# Maximum zone-centre phonon frequency without LO shift, volume per atom and density of states near the Fermi level of crystals that contain vanadium

The maximum zone-centre phonon frequency without LO shift, volume per atom and density of states near the Fermi level of 7 crystals that contain vanadium are given in the table. All of them were obtained from calculations with LDA in the unnamed code.

\begin{tabular}{lrrr}
\hline
crystal & max. phonon at Γ, no LO shift (cm⁻¹) & volume per atom (Å³) & DOS within 0.2 eV of the Fermi level (states/eV per atom) \\
\hline
VTe2 (CdI2 type) & 303.73 & 22.842 & 0.820 \\
Ti4VCrC4 (C2/m) & 752.25 & 10.625 & 0.570 \\
ZrVSiN (R3m) & 591.16 & 12.898 & 0.626 \\
ZrTi2VSi4 (Pmmm) & 415.86 & 14.244 & 0.581 \\
TaVC2 (P6\_3mc) & 702.85 & 11.711 & 0.584 \\
La2TiVO6 (Fm-3m) & 754.81 & 11.328 & 0.454 \\
VWN2 (P3m1) & 766.99 & 10.843 & 0.795 \\
\hline
\end{tabular}

The maximum zone-centre phonon frequency without LO shift and the volume per atom mostly move in opposite directions here, with a higher maximum zone-centre phonon frequency without LO shift usually meaning a smaller volume per atom. Compare La2TiVO6 with Ti4VCrC4: the maximum zone-centre phonon frequency without LO shift is 754.81 cm⁻¹ for La2TiVO6 and 752.25 cm⁻¹ for Ti4VCrC4, so La2TiVO6 has the higher maximum zone-centre phonon frequency without LO shift. Even so, its volume per atom of 11.328 Å³ is larger than the 10.625 Å³ of Ti4VCrC4. VWN2 has the highest maximum zone-centre phonon frequency without LO shift in the table, at 766.99 cm⁻¹. The lowest maximum zone-centre phonon frequency without LO shift belongs to VTe2, at 303.73 cm⁻¹.

LDA usually gives volumes slightly smaller than measured ones, and so densities slightly too high.